## Comparing density of states near the Fermi level and mean nearest-neighbour distance across films with (0001) faces

The density of states near the Fermi level and mean nearest-neighbour distance shown below were not measured but calculated, with PBEsol in GPAW, for 8 films with (0001) faces.

| crystal | crystal structure | film | DOS within 0.2 eV of the Fermi level (states/eV per atom) | mean nearest-neighbour distance (Å) |
|---|---|---|---|---|
| Sb(0001) | – | 15 Å, Sb at the surface | 0.1 | 2.91 |
| Ag(0001) | hcp | 9.4 Å | 0.3 | 2.85 |
| YAl3(0001) | P6_3/mmc | 6.8 Å | 0.5 | 2.82 |
| WMoSi4(0001) | – | 9 Å, Mo at the surface | 0.5 | 2.48 |
| Cu2Sn3(0001) | – | 13 Å, Sn at the surface | 0.5 | 2.63 |
| Ti3Al2(0001) | – | 12 Å, Al at the surface | 0.7 | 2.83 |
| ScSn3(0001) | P6_3/mmc | 11.3 Å | 0.7 | 3.09 |
| Rh(0001) | hcp | 10.8 Å | 1.7 | 2.65 |

Sorting the table by mean nearest-neighbour distance leaves the values of density of states near the Fermi level in no recognisable order, so the two appear unrelated in this set.